Surface energy and mean nearest-neighbour distance for a set of films that contain sulfur

Using UPET at the PET-OMat-S level, we obtained the surface energy and mean nearest-neighbour distance of 17 films that contain sulfur, as listed below.

| crystal | crystal structure | film | surface energy (J/m²) | mean nearest-neighbour distance (Å) |
|---|---|---|---|---|
| CdPbSeS(10-10) | P6_3mc | 7.1 Å | 0.10 | 2.6662 |
| CdPb3S4(11-20) | R-3m | 4.1 Å | 0.14 | 2.6614 |
| Rb2S(111) | antifluorite | 4.5 Å | 0.15 | 3.3986 |
| MgPbSeS(11-20) | R3m | 4.0 Å | 0.18 | 2.5477 |
| LiGaSeS(100) | Pmn2_1 | 7.8 Å | 0.22 | 2.3435 |
| AlAgHg2S4(100) | I-42m | 11.5 Å | 0.27 | 2.3486 |
| Na2SO4(001) | Fddd | 15.4 Å | 0.31 | 1.7411 |
| Zn4SeS3(11-20) | P3m1 | 7.7 Å | 0.33 | 2.3129 |
| MgCdSeS(11-20) | P3m1 | 8.3 Å | 0.35 | 2.4802 |
| SnPbTeS(11-20) | R3m | 6.6 Å | 0.36 | 2.7484 |
| CuInS2(110) | I-42d | 5.9 Å | 0.40 | 2.3017 |
| PtTeS(11-20) | P3m1 | 3.8 Å | 0.40 | 2.3450 |
| Pb2SeS(100) | P4/nmm | 6.4 Å | 0.42 | 2.7256 |
| YS(001) | rock salt | 16.4 Å | 0.44 | 2.7089 |
| NiS(10-10) | NiAs type | 11.8 Å | 0.45 | 2.3351 |
| LaS(001) | rock salt | 17.4 Å | 0.51 | 2.8878 |
| ScInS2(11-20) | P6_3/mmc | 5.5 Å | 0.56 | 2.5922 |

Comparing the mean nearest-neighbour distance with the surface energy across the table reveals no clear trend.